**Table of densities of states near the Fermi level for crystals of space group Pm**

For 10 crystals of space group Pm, the densities of states near the Fermi level were calculated with WC using FLEUR, and the results are collected below. Each crystal structure had first been relaxed with PBE, and these calculations build on that. Unlike the other columns, the mean atomic mass is not computed but simply read off from the formula.

\begin{tabular}{lrr}
\hline
crystal & DOS within 0.2 eV of the Fermi level (states/eV per atom) & mean atomic mass (u) \\
\hline
TaCo3Ni3Mo & 0.721 & 78.72 \\
Ta2NbV2CrC4 & 0.598 & 65.67 \\
TiPt3Si4 & 0.571 & 93.18 \\
HfNiIr2Si4 & 0.512 & 91.75 \\
HfCoPt2Si4 & 0.366 & 92.49 \\
Al5Cu3 & 0.301 & 40.69 \\
NiPt3Si4 & 0.286 & 94.53 \\
NiPt2IrSi4 & 0.262 & 94.18 \\
Pt3IrSi4 & 0.246 & 111.22 \\
Pd5PtSiGe2 & 0.222 & 100.06 \\
\hline
\end{tabular}

Crystals with a higher density of states near the Fermi level mostly have a lower mean atomic mass. It does not hold for TiPt3Si4 and Al5Cu3. Here the crystal with the higher density of states near the Fermi level, TiPt3Si4 (0.571 states/eV per atom against 0.301 states/eV per atom), is also the one whose mean atomic mass is higher (93.18 u against 40.69 u).